Crystals that contain potassium: density, band gap and maximum atomic spin moment

For 8 crystals that contain potassium, the table gives the density, band gap and maximum atomic spin moment as calculated with PBE in VASP.

| crystal | density (g/cm³) | band gap (eV) | max. spin moment of an atom (μB) |
|---|---|---|---|
| K2NiF4 (I4/mmm) | 3.23 | 1.7 | 1.59 |
| K2NaFeF6 (Fm-3m) | 2.97 | 1.6 | 4.16 |
| KFe2Se3 (Cmcm) | 4.32 | 0.0 | 2.27 |
| KLaRu2O6 (P4/mmm) | 6.37 | 0.0 | 0.34 |
| KTi2FeO6 (P4/mmm) | 4.10 | 0.0 | 3.81 |
| KGdCr2O6 (P4/mmm) | 5.91 | 0.0 | 6.79 |
| KCo2Hg9 (P6/mmm) | 10.78 | 0.0 | 1.31 |
| KYMo2O6 (P-6m2) | 5.12 | 0.0 | 0.79 |

The table places KCo2Hg9 at one end of the density range, with 10.78 g/cm³, and K2NaFeF6 at the other, with 2.97 g/cm³. Crystals with a larger band gap mostly have a lower density. Compare K2NiF4 with K2NaFeF6: K2NiF4 has the larger band gap, 1.7 eV against 1.6 eV, while its density of 3.23 g/cm³ is higher than the 2.97 g/cm³ of K2NaFeF6. Averaging the density gives 3.80 g/cm³ over the 3 crystals that contain iron and 6.28 g/cm³ over the others.

In most cases, the band gaps from PBE come out smaller than measured.